Calculated values, SCAN in VASP 6.6.1: minimum direct gaps for 11 crystals that contain oxygen, one row per crystal. The structures are not relaxed at this level. I took them from an LDA relaxation done beforehand. I took the mean atomic mass from the formula, not from the calculations.

```
crystal,minimum direct gap (eV),mean atomic mass (u)
TiSiO4 (Cmmm),1.56,23.32
Zn2SiO4 (I-42m),3.81,31.83
ZrTiO4 (Pc),3.43,33.85
SnSiO4 (Cmmm),3.06,35.13
VSbO5 (Amm2),1.26,36.10
BaCO3 (Pnma),4.95,39.47
Zn5CdO6 (Cm),0.73,44.61
Zn4WO7 (F-43m),3.12,46.45
YClO (P4/nmm),5.41,46.79
ScTaO4 (P-4m2),3.41,48.32
Ba2TiSnO6 (Fm-3m),3.59,53.72
```

I checked whether the mean atomic mass tracks the minimum direct gap, and in this set it does not in any clear way. The minimum direct gap hardly separates ZrTiO4 from ScTaO4 (3.43 eV against 3.41 eV), while the mean atomic mass does: 33.85 u against 48.32 u.